**Crystals of space group R-3m: maximum atomic spin moments**

Here are the calculated maximum atomic spin moments of 16 crystals of space group R-3m. Method: r2SCAN, run in VASP. All crystal structures had been relaxed with PBE+U before these calculations. Unlike the other columns, the mean atomic mass follows directly from the formula.

```
crystal       max. spin moment of an atom (μB)  mean atomic mass (u)
Cs2HfCo3F12                               2.76                 47.17
Rb4MnNi3F12                               4.57                 40.04
Zn2CrNi3O8                                2.57                 34.77
Nb3Cr2Sb3O14                              2.90                 44.18
K4MnNi3F12                                4.55                 30.77
Li2Ti3CoO8                                2.65                 24.60
BaCr2Mo2O11                               1.57                 38.08
Cr3Ag2BiO8                                2.75                 50.62
Cs2Mn3SiF12                               4.62                 38.15
Rb2MnNi3F12                               2.97                 35.00
Li2VCo3O8                                 0.00                 26.40
Cs4MnNi3F12                               4.59                 49.53
Ba4CrMo2O12                               2.15                 51.85
MgMn3CoO8                                 2.95                 28.93
Rb4CaNi3F12                               1.76                 39.30
Cs2SrMn2F8                                4.54                 47.33
```

We see no clear link between the mean atomic mass and the maximum atomic spin moment here. Compare BaCr2Mo2O11 and Cs2Mn3SiF12. Their mean atomic mass is almost the same, 38.08 u and 38.15 u, but the maximum atomic spin moment differs: 1.57 μB against 4.62 μB.